Net spin moment per atom, density and mean nearest-neighbour distance of crystals of space group Cm

The net spin moment per atom, density and mean nearest-neighbour distance shown for these 7 crystals of space group Cm are calculated values, obtained with rev-vdW-DF2 in VASP. One column stands apart: the mean atomic mass follows from the composition, not from the calculations.

```
crystal	net moment per atom (μB)	mean atomic mass (u)	density (g/cm³)	mean nearest-neighbour distance (Å)
FeCuI4	0.595	104	5.8	2.7212
CrFeI4	1.301	103	5.5	2.7858
BaMnAsCl	0.000	76	4.4	2.6553
CrFeBr4	1.311	71	4.7	2.5717
Co3BrCl5	1.000	48	3.9	2.4214
Ni3BrCl5	0.667	48	4.0	2.3975
CrMoN3F3	0.122	31	3.5	1.7735
```

- Of all the crystals listed, CrFeI4 has the largest mean nearest-neighbour distance (2.7858 Å) and CrMoN3F3 the smallest mean nearest-neighbour distance (1.7735 Å).
- Crystals with a larger mean nearest-neighbour distance tend to have a higher mean atomic mass as well.
- CrFeI4 and FeCuI4 do not fit the pattern. The mean nearest-neighbour distance of CrFeI4, 2.7858 Å, is larger than that of FeCuI4, 2.7212 Å, but its mean atomic mass is lower: 103 u versus 104 u.